Calculated minimum direct gap and effective electron mass of 11 crystals that contain oxygen are given below. Method: PBE+U. Program: SIESTA 5.4.2. Structures: relaxed with r2SCAN prior to these calculations. Mean atomic mass: from the formula, not from the calculations.

```
crystal            structure  minimum direct gap (eV)  electron mass (mₑ)  mean atomic mass (u)
TaNb2VO10                 Pm                      1.5                 1.0                    41
SnPbO3      cubic perovskite                      2.2                 0.2                    75
Mg2SiSnO6                 R3                      3.7                 0.4                    29
Mg2TiSiO6                 R3                      3.9                 2.3                    22
TiO2                  P3_121                      4.0                 1.4                    27
KScTi2O6                Amm2                      3.3                 1.2                    28
HfPbO3      cubic perovskite                      2.5                 0.3                    87
Ba2SrTi3O9              Cmmm                      2.4                 0.7                    43
SnSiO4                 P-3m1                      1.7                 0.5                    35
TiSiO4                 P-3m1                      3.7                 1.4                    23
Mg2SiGeO6                 R3                      4.9                 0.4                    25
```

As a tendency, effective electron mass is smaller in crystals whose mean atomic mass is higher. Compare TaNb2VO10 and Mg2SiGeO6: mean atomic mass 41 u against 25 u, effective electron mass 1.0 mₑ against 0.4 mₑ. Here the higher mean atomic mass comes with an effective electron mass that is larger. A further exception is Ba2SrTi3O9. Its mean atomic mass of 43 u is higher than that of Mg2SiSnO6 (29 u), but its effective electron mass of 0.7 mₑ is larger than the 0.4 mₑ of Mg2SiSnO6. Crystals that contain titanium (5 of them) average 1.4 mₑ in effective electron mass. The remaining crystals average 0.5 mₑ. The effective electron mass of Mg2TiSiO6, 2.3 mₑ, is the largest in the table. That of SnPbO3, 0.2 mₑ, is the smallest.